Here we give the effective electron mass and band gap of 6 crystals of four elements. The values come from r2SCAN+SOC calculations in VASP. The structures used here come from an earlier relaxation with r2SCAN.

| crystal | structure | electron mass (mₑ) | band gap (eV) |
|---|---|---|---|
| LiScRhSb | F-43m | 0.49 | 1.01 |
| LiYRhSb | F-43m | 0.38 | 0.88 |
| AlGaSbP | Cm | 0.23 | 0.50 |
| LiLuRhSb | F-43m | 0.33 | 0.78 |
| Be3HgSe2S2 | Pmm2 | 0.30 | 1.84 |
| TiMnAlPt | F-43m | 1.04 | 0.49 |

TiMnAlPt has the largest effective electron mass in the table, 1.04 mₑ. AlGaSbP has the smallest, 0.23 mₑ. In this table, the band gap and the effective electron mass show no clear relation.